### Calculated defect formation energy, outward shift of the neighbours and maximum shift of a host atom of point defects in crystals that contain antimony

Using UPET and PET-OMat-S, we calculated the defect formation energy, outward shift of the neighbours and maximum shift of a host atom of 8 point defects in crystals that contain antimony, and the table that follows lists them for each crystal.

```
crystal       crystal structure                                                                         defect  defect formation energy (eV)  mean outward shift of neighbours (Å)  max. shift of a host atom (Å)
Al3SbAs2                   Imm2                                                   Sb vacancy, cell of 29 atoms                           2.8                                  −0.1                          0.659
Sb2TeSeS                      –                                            Se vacancy, sheet, cell of 34 atoms                           1.3                                   0.0                          0.469
Al2Ga3Sb3As2                R3m                           Ga vacancy (next to 1 As and 3 Sb), cell of 29 atoms                           2.0                                  −0.3                          0.329
Al4InSb5                    R3m                                     Al vacancy (site 1 of 4), cell of 29 atoms                           2.3                                  −0.2                          0.319
Sb4Se5S                       –                              Se vacancy (site 2 of 3), sheet, cell of 19 atoms                           1.4                                  −0.1                          0.156
AlSb                   wurtzite  Al-on-Sb antisite, +0.8% biaxial strain in the (0001) plane, cell of 36 atoms                           1.9                                  −0.1                          0.116
La4Sb3                    I-43d                                                   Sb vacancy, cell of 27 atoms                           0.8                                   0.0                          0.103
Co2Cu2SbAs                 P4mm                     Cu vacancy (next to 4 As, 4 Co and 1 Sb), cell of 23 atoms                           0.0                                   0.0                          0.059
```

On the whole, the defect formation energy rises along with the maximum shift of a host atom: where the maximum shift of a host atom is larger, the defect formation energy is usually higher too. Not every pair follows the trend. Compare the Se vacancy in Sb2TeSeS and the Al vacancy in Al4InSb5: the maximum shift of a host atom is 0.469 Å for the Se vacancy in Sb2TeSeS and 0.319 Å for the Al vacancy in Al4InSb5, while the defect formation energy is 1.3 eV and 2.3 eV, so here the defect formation energy is lower for the crystal whose maximum shift of a host atom is larger. As for the maximum shift of a host atom, the two ends of the range are marked by the Sb vacancy in Al3SbAs2 with 0.659 Å and by the Cu vacancy in Co2Cu2SbAs with 0.059 Å.

The defect energies are for neutral defects, with atoms exchanged with the pure elements.